### Calculated shear modulus and elastic constant C33 of crystals that contain indium

Using UPET at the PET-OMAD-S level, we have calculated the shear modulus and elastic constant C33 of 11 crystals that contain indium. The results are collected in the table below.

```json
[
  {"crystal": "GaInBi2", "structure": "P3m1", "shear modulus (GPa)": 14.47, "C33 (GPa)": 71.6},
  {"crystal": "In2BiAs", "structure": "I-42d", "shear modulus (GPa)": 17.99, "C33 (GPa)": 55.4},
  {"crystal": "Ga4InSb3As2", "structure": "R3m", "shear modulus (GPa)": 25.60, "C33 (GPa)": 104.2},
  {"crystal": "AlIn4As5", "structure": "I-4m2", "shear modulus (GPa)": 25.93, "C33 (GPa)": 76.2},
  {"crystal": "AlInAs2", "structure": "R3m", "shear modulus (GPa)": 28.68, "C33 (GPa)": 114.5},
  {"crystal": "Al3InSb2As2", "structure": "P-4m2", "shear modulus (GPa)": 28.79, "C33 (GPa)": 79.8},
  {"crystal": "GaIn4As4N", "structure": "I-4m2", "shear modulus (GPa)": 29.48, "C33 (GPa)": 90.1},
  {"crystal": "Ga2In4As3P3", "structure": "P3m1", "shear modulus (GPa)": 29.54, "C33 (GPa)": 119.5},
  {"crystal": "Ba3In2Cl2O5", "structure": "I4/mmm", "shear modulus (GPa)": 31.74, "C33 (GPa)": 86.9},
  {"crystal": "MgIn2GeN4", "structure": "I-4", "shear modulus (GPa)": 64.83, "C33 (GPa)": 194.2},
  {"crystal": "YSc2In2N5", "structure": "R-3m", "shear modulus (GPa)": 110.59, "C33 (GPa)": 339.3}
]
```

In broad terms, the shear modulus tends to be higher where the elastic constant C33 is higher. Comparing Ga4InSb3As2 with Al3InSb2As2 illustrates a departure from the trend. With an elastic constant C33 of 104.2 GPa against 79.8 GPa, Ga4InSb3As2 might be expected to follow the pattern, yet its shear modulus of 25.60 GPa is lower than the 28.79 GPa found for Al3InSb2As2. Values of the elastic constant C33 range from 55.4 GPa for In2BiAs to 339.3 GPa for YSc2In2N5. Among the 3 crystals that contain nitrogen, the mean elastic constant C33 is 207.9 GPa. The remaining crystals have a mean of 88.5 GPa.